Table of formation energy and mean nearest-neighbour distance for crystals that contain zinc

SevenNet-0 calculations in SevenNet give the formation energy and mean nearest-neighbour distance of the 11 crystals that contain zinc listed here.

```
crystal        structure  formation energy (eV/atom)  mean nearest-neighbour distance (Å)
Mg3ZnS4             Cmmm                     -1.1837                               2.5888
Zn3HgS4             P3m1                     -0.6109                               2.3792
MgZn2O3             P3m1                     -1.8727                               1.9993
KZn2         cubic Laves                      0.0541                               3.1035
Zn3CdS4             Amm2                     -0.7107                               2.3711
ZnCr2S4           spinel                     -0.7799                               2.3713
MgZn3Cd2O6          P31m                     -1.5013                               2.0242
MgZn2Te3            Pmm2                     -0.6276                               2.7042
La2ZnSi3Ge3         Amm2                     -0.3934                               2.5957
Zn3GeO4             P3m1                     -1.2851                               2.0047
MgZn3CdO5             Cm                     -1.6059                               2.0197
```

In most cases, the crystals with the higher formation energy also have the larger mean nearest-neighbour distance. Exceptions exist. For Zn3CdS4, the formation energy is -0.7107 eV/atom and the mean nearest-neighbour distance 2.3711 Å, for Mg3ZnS4 they are -1.1837 eV/atom and 2.5888 Å, so the formation energy of Zn3CdS4 is higher while its mean nearest-neighbour distance is smaller. The largest mean nearest-neighbour distance in the table belongs to KZn2, 3.1035 Å, the smallest to MgZn2O3, 1.9993 Å.

Not all of these crystals need be makeable, and calculations of this kind cannot tell. Some exist only on paper.